### Results for films that contain germanium: ionisation energy, band gap and electron affinity

For 7 films that contain germanium we calculated ionisation energy, band gap and electron affinity with LAK, using VASP, and collected the results in the table. The crystal structures had been relaxed with LDA before these calculations.

| crystal | crystal structure | film | ionisation energy (eV) | band gap (eV) | electron affinity (eV) |
|---|---|---|---|---|---|
| GeO2(101) | – | 7 Å, O at the surface | 7.9 | 1.923 | 5.997 |
| Ge2Pb5Se7(110) | – | 15 Å, Ge at the surface | 5.1 | 0.165 | 4.953 |
| Ge3S2O4(101) | – | 7 Å, S at the surface | 6.6 | 1.711 | 4.878 |
| ZnGeAs2(110) | – | 8 Å, As at the surface | 5.1 | 0.625 | 4.521 |
| Ge3Se2O4(101) | – | 7 Å, Se at the surface | 5.5 | 1.162 | 4.332 |
| Zn2Ge2BiAs3(110) | – | 8 Å, Bi at the surface | 4.4 | 0.295 | 4.152 |
| Cs2GeCl6(111) | Fm-3m | 5.7 Å | 7.0 | 3.187 | 3.799 |

In most pairs, the crystal with the higher ionisation energy also has the larger band gap. GeO2(101) and Cs2GeCl6(111) go against this. The ionisation energy is 7.9 eV for GeO2(101) and 7.0 eV for Cs2GeCl6(111), while the band gap is 1.923 eV for GeO2(101) and 3.187 eV for Cs2GeCl6(111), so GeO2(101) has the smaller band gap despite its higher ionisation energy.